### Crystals of space group R-3: minimum direct gaps

The table lists the minimum direct gaps of 10 crystals of space group R-3, calculated with r2SCAN in VASP 6.6.1. Structural relaxation was done separately, with PBE. The column of mean atomic mass is derived from the formula alone.

```json
[
  {"crystal": "ZnGeO3", "minimum direct gap (eV)": 2.89, "mean atomic mass (u)": 37},
  {"crystal": "AgSbO3", "minimum direct gap (eV)": 0.41, "mean atomic mass (u)": 56},
  {"crystal": "GeSn3O8", "minimum direct gap (eV)": 1.18, "mean atomic mass (u)": 46},
  {"crystal": "AlGaBi2O6", "minimum direct gap (eV)": 3.09, "mean atomic mass (u)": 61},
  {"crystal": "LuGaO3", "minimum direct gap (eV)": 4.54, "mean atomic mass (u)": 59},
  {"crystal": "HfSn3O8", "minimum direct gap (eV)": 2.44, "mean atomic mass (u)": 55},
  {"crystal": "LuAl3O6", "minimum direct gap (eV)": 5.50, "mean atomic mass (u)": 35},
  {"crystal": "Ba2LaTaO6", "minimum direct gap (eV)": 4.22, "mean atomic mass (u)": 69},
  {"crystal": "ZnSnO3", "minimum direct gap (eV)": 1.94, "mean atomic mass (u)": 46},
  {"crystal": "ZnSiO3", "minimum direct gap (eV)": 4.50, "mean atomic mass (u)": 28}
]
```

Range of the minimum direct gap: from 0.41 eV for AgSbO3 to 5.50 eV for LuAl3O6. In this table, minimum direct gap and mean atomic mass show no clear relation. The minimum direct gap of LuGaO3, 4.54 eV, is close to that of ZnSiO3, 4.50 eV. Their mean atomic masses, 59 u and 28 u, are not. In the series ZnSiO3 4.50 eV, ZnGeO3 2.89 eV, ZnSnO3 1.94 eV, one element moves down its group, and the minimum direct gap falls at each step.